Calculated surface energy, net spin moment per atom, density of states near the Fermi level and mean nearest-neighbour distance of films with (0001) faces

For 14 films with (0001) faces, the surface energy, net spin moment per atom, density of states near the Fermi level and mean nearest-neighbour distance have been calculated with PBEsol, using VASP. The results are collected in the table below.

```
crystal,crystal structure,film,surface energy (J/m²),net moment per atom (μB),DOS within 0.2 eV of the Fermi level (states/eV per atom),mean nearest-neighbour distance (Å)
Fe3Mo(0001),P6_3/mmc,4.0 Å,2.991,0.19,1.5,2.357
Co3Mo(0001),P6_3/mmc,8.1 Å,3.022,0.33,1.1,2.425
TiCoO3(0001),R-3,13.8 Å,0.908,0.60,0.7,1.887
Ni(0001),hcp,6.0 Å,2.211,0.65,2.0,2.432
Pr2O3(0001),P-3m1,5.9 Å,0.795,0.80,2.3,2.341
LiFe6Ge4(0001),R-3m,6.4 Å,1.769,0.98,0.8,2.462
CoNi2(0001),CdI2 type,18.0 Å,2.201,1.00,1.2,2.430
GaCo3(0001),P6_3/mmc,6.1 Å,1.935,1.10,1.3,2.452
Co2Ni(0001),CdI2 type,12.0 Å,2.718,1.33,1.2,2.425
EuMg2Bi2(0001),P-3m1,7.6 Å,0.555,1.39,1.0,2.929
Co(0001),P6_3/mmc,9.9 Å,2.482,1.60,0.9,2.400
Mn3Sn(0001),P6_3/mmc,8.5 Å,1.904,1.62,1.1,2.516
Fe3Sn(0001),P6_3/mmc,4.3 Å,1.623,1.81,1.1,2.452
Pr(0001),hcp,5.6 Å,0.993,2.56,6.2,3.106
```

The largest net spin moment per atom in the table belongs to Pr(0001) (2.56 μB), the smallest to Fe3Mo(0001) (0.19 μB). On the whole, net spin moment per atom and mean nearest-neighbour distance move in the same direction across the table, although individual crystals depart from this. One departure from the trend concerns Co(0001) and LiFe6Ge4(0001). With a net spin moment per atom of 1.60 μB, Co(0001) lies above LiFe6Ge4(0001) at 0.98 μB, but its mean nearest-neighbour distance, 2.400 Å, is smaller than that of LiFe6Ge4(0001), 2.462 Å. Another exception concerns Pr2O3(0001) and Co3Mo(0001). With a net spin moment per atom of 0.80 μB, Pr2O3(0001) exceeds Co3Mo(0001) (0.33 μB) in this respect, but its mean nearest-neighbour distance (2.341 Å) is smaller than that of Co3Mo(0001) (2.425 Å).